Table of calculated density of states near the Fermi level, degree of spin polarisation near the Fermi level, lattice parameter c and density: crystals of the CdI2 type

Below are 8 crystals of the CdI2 type, each with its density of states near the Fermi level, degree of spin polarisation near the Fermi level, lattice parameter c and density as calculated with rVV10 in the unnamed code.

```
crystal,DOS within 0.2 eV of the Fermi level (states/eV per atom),degree of spin polarisation (%),c (Å),density (g/cm³)
VTe2,0.9,74.26,6.543,6.374
VSe2,0.5,6.80,6.179,5.559
FeI2,1.1,98.00,6.692,5.439
FeBr2,1.0,100.00,6.176,4.769
Al2Co,0.6,6.69,6.134,4.572
CrS2,0.7,83.96,5.388,3.633
VS2,0.6,2.27,5.817,3.605
TiCl2,0.8,13.91,6.213,3.302
```

Of all entries, FeBr2 reaches the highest degree of spin polarisation near the Fermi level (100.00 %), while VS2 shows the lowest (2.27 %). Crystals with a higher density of states near the Fermi level mostly have a higher degree of spin polarisation near the Fermi level as well. The tendency does not hold between VS2 and VSe2: the density of states near the Fermi level is 0.6 states/eV per atom for VS2 and 0.5 states/eV per atom for VSe2, but the degree of spin polarisation near the Fermi level is 2.27 % for VS2 and 6.80 % for VSe2, so VS2 has the lower degree of spin polarisation near the Fermi level. In the series VS2 2.27 %, VSe2 6.80 %, VTe2 74.26 %, one element moves down its group from entry to entry, and the degree of spin polarisation near the Fermi level increases every time.